Outward shift of the neighbours, defect formation energy and maximum shift of a host atom of point defects in crystals that contain yttrium

The table below lists the outward shift of the neighbours, defect formation energy and maximum shift of a host atom of 12 point defects in crystals that contain yttrium, all calculated with r2SCAN in VASP.

```
crystal    crystal structure                                              defect  mean outward shift of neighbours (Å)  defect formation energy (eV)  max. shift of a host atom (Å)
Y3AlN4                 P-43m                        Al vacancy, cell of 31 atoms                                 1.155                           7.0                           1.15
YBe2BrN2               P-6m2                         N vacancy, cell of 23 atoms                                 0.408                           3.3                           0.42
YScO3                 P2_1/m                         Y vacancy, cell of 29 atoms                                 0.276                          13.0                           1.16
Y2ScAlO6                 R-3                        Sc vacancy, cell of 39 atoms                                 0.128                          13.8                           0.40
YScN2                   Pmmn  N vacancy (next to 4 Sc and 2 Y), cell of 31 atoms                                 0.086                           4.0                           0.12
YSc4Al2N7                 Cm    Y-on-Sc antisite (site 2 of 4), cell of 42 atoms                                 0.082                           0.8                           0.50
Y2Sc3N5                 C2/m  N vacancy (next to 2 Sc and 4 Y), cell of 29 atoms                                 0.068                           3.9                           0.11
Y2ScInN4               I-4m2                  Y-on-Sc antisite, cell of 32 atoms                                 0.061                           0.2                           0.09
YRu3B2                P6/mmm                         Y vacancy, cell of 35 atoms                                -0.015                           4.3                           0.40
YGa3              Cu3Au type                        Ga vacancy, cell of 31 atoms                                -0.029                           0.2                           0.05
YB6                    Pm-3m                         B vacancy, cell of 27 atoms                                -0.059                           2.4                           0.11
YRu2Si2               I4/mmm                        Ru vacancy, cell of 24 atoms                                -0.093                           2.6                           0.11
```

If the crystals are compared in pairs, the one with the higher defect formation energy mostly has the larger maximum shift of a host atom too. The N vacancy in YScN2 and the Y-on-Sc antisite in YSc4Al2N7 show that the rule can fail. The defect formation energy is higher for the N vacancy in YScN2 (4.0 eV) than for the Y-on-Sc antisite in YSc4Al2N7 (0.8 eV), whereas the maximum shift of a host atom is smaller for the N vacancy in YScN2 (0.12 Å) than for the Y-on-Sc antisite in YSc4Al2N7 (0.50 Å). The defects considered here are neutral, and their energies refer to atoms exchanged with the pure elements.